Listed below are the effective electron mass and minimum direct gap of 8 crystals of three elements, as calculated with revPBE+D3(BJ) in VASP 6.6.1. These calculations start from structures that had already been relaxed with PBE+D3(BJ).

| crystal | structure | electron mass (mₑ) | minimum direct gap (eV) |
|---|---|---|---|
| BiSbBr6 | C2 | 0.646 | 2.35 |
| ZnGa2S4 | R-3m | 0.203 | 1.26 |
| Ga2TeSe | R3m | 0.085 | 0.34 |
| ZnSnSe2 | R3m | 0.346 | 0.73 |
| GaIn3S4 | P3m1 | 0.168 | 0.95 |
| CdSbSe3 | C2/m | 0.119 | 0.72 |
| SiGeN2 | P3m1 | 0.509 | 1.46 |
| Ga2SeS | P-6m2 | 0.171 | 1.14 |

As a tendency, effective electron mass and minimum direct gap rise together. Entries with a larger effective electron mass generally show a larger minimum direct gap. One exception is ZnSnSe2: its effective electron mass is larger than that of Ga2SeS (0.346 mₑ against 0.171 mₑ), yet its minimum direct gap is smaller, at 0.73 eV against 1.14 eV.

At the top end of the minimum direct gap range stands BiSbBr6 with 2.35 eV. The bottom end is Ga2TeSe with 0.34 eV. A mean minimum direct gap of 0.73 eV is found for the 4 crystals that contain selenium, and one of 1.50 eV for all others.